The elastic constant C12, minimum direct gap and volume per atom of crystals of four elements

I used the unnamed code with r2SCAN+D3(BJ) to calculate the elastic constant C12, minimum direct gap and volume per atom for 18 crystals of four elements. The table gives the values I obtained. The column with the mean atomic mass only depends on the formula, so it is not a calculated result.

```
crystal      structure  C12 (GPa)  minimum direct gap (eV)  volume per atom (Å³)  mean atomic mass (u)
InSbTeSe2          R3m      34.44                     0.58                27.885                 104.4
Al4TeSeS2         P3m1      27.42                     1.76                24.727                  47.3
Al3Ga2InAs6       P31m      50.61                     1.35                23.335                  65.4
ScGaAu2S4        P-3m1      38.20                     1.28                20.976                  79.6
Al3Ga2InP6        P31m      60.25                     2.13                20.954                  43.4
LuBiS2O         P4/nmm      65.77                     1.01                20.706                  92.8
LuInCu2O4        P-3m1      76.68                     1.39                13.945                  60.1
Sr3LiSbO6         R-3c      78.79                     4.49                13.889                  44.3
ScInCu2O4        P-3m1      78.84                     1.61                13.045                  43.9
ScGaAu2O4        P-3m1      93.61                     2.13                12.752                  71.6
Ba2TaAlO6        Fm-3m     133.26                     4.15                12.564                  57.9
YSc2InN4        I4/mmm     103.88                     1.06                12.457                  43.7
GaInCu2O4        P-3m1      93.01                     1.54                12.137                  47.0
AlInCu2O4        P-3m1      92.47                     1.86                11.621                  41.6
Al3Ga2InN6        P31m     134.79                     2.68                11.409                  34.9
TiCd2SiO6        Fm-3m     171.50                     1.31                10.053                  39.7
Mg2HfSiO6           R3     152.88                     5.73                 9.826                  35.1
Mg2TiSiO6           R3     160.31                     4.00                 9.358                  22.1
```

The volume per atom and the elastic constant C12 mostly move in opposite directions: when the volume per atom is larger, the elastic constant C12 is usually lower. I noticed at least one case that does not fit. With 12.564 Å³, the volume per atom of Ba2TaAlO6 is larger than the 11.621 Å³ of AlInCu2O4, but the elastic constant C12 of Ba2TaAlO6 is higher, at 133.26 GPa against 92.47 GPa. I should point out that these calculations cannot tell whether every one of these crystals can be made. Some of them exist only on paper.